## Calculated net spin moments per atom of crystals of space group R-3 that contain oxygen

Using SIESTA with PBE, we calculated the net spin moments per atom of 13 crystals of space group R-3 that contain oxygen. The results are tabulated here. Before the present calculations, each structure was relaxed with PBEsol. No calculation enters the mean atomic mass, which is fixed by the formula.

| crystal | net moment per atom (μB) | mean atomic mass (u) |
|---|---|---|
| Ba2CoB6O12 | 0.143 | 28.1 |
| TiFeO3 | 0.800 | 30.3 |
| Ba2NiB6O12 | 0.095 | 28.1 |
| MnGeO3 | 0.000 | 35.1 |
| VAlO3 | 0.400 | 25.2 |
| Ba2LaIrO6 | 0.200 | 70.2 |
| La2CdMoO6 | 0.200 | 58.2 |
| Ba2CuB6O12 | 0.048 | 28.3 |
| TiMnO3 | 0.000 | 30.2 |
| Ba2LaRuO6 | 0.300 | 61.1 |
| ZrMnO3 | 0.000 | 38.8 |
| La2AlFeO6 | 0.500 | 45.7 |
| La2TiFeO6 | 0.400 | 47.8 |

We see no systematic dependence of mean atomic mass on net spin moment per atom here. On average, net spin moment per atom is 0.567 μB for the 3 crystals that contain iron and 0.139 μB for the rest.